### Films with (110) faces: ionisation energy and band gap

Here are 11 films with (110) faces, and for each one we've got the ionisation energy and band gap, computed with HSE03 using VASP 6.6.1. The geometries come from an earlier relaxation with PBEsol.

```
crystal       crystal structure                    film  ionisation energy (eV)  band gap (eV)
GaAs(110)           zinc blende                   6.0 Å                     5.3          0.602
YScN2(110)               P4/mmm                  11.7 Å                     3.6          0.783
SnSe(110)             rock salt                   8.4 Å                     4.7          0.951
ZnSiAs2(110)              I-42d                   7.9 Å                     5.4          0.992
InAs(110)                     –  9 Å, As at the surface                     5.2          1.361
In2AsP(110)                   –   9 Å, P at the surface                     5.4          1.423
TiS2(110)                 I-42d                   7.6 Å                     7.1          1.730
AlCuSe2(110)              I-42d                   7.9 Å                     6.0          2.129
CoSbO4(110)                Imma                   4.2 Å                     7.3          2.588
CuI(110)            zinc blende                  18.9 Å                     5.4          2.622
HfTiO4(110)              Pmc2_1                  10.7 Å                     8.3          4.431
```

In most cases, a crystal with a larger band gap also has a higher ionisation energy. CuI(110) and TiS2(110) don't follow the trend. The band gap of CuI(110) is 2.622 eV, that of TiS2(110) 1.730 eV, yet CuI(110) has the lower ionisation energy: 5.4 eV against 7.1 eV. The band gap of CoSbO4(110) is 2.588 eV, that of CuI(110) is 2.622 eV, so hardly any difference. Their ionisation energy, though, is 7.3 eV versus 5.4 eV.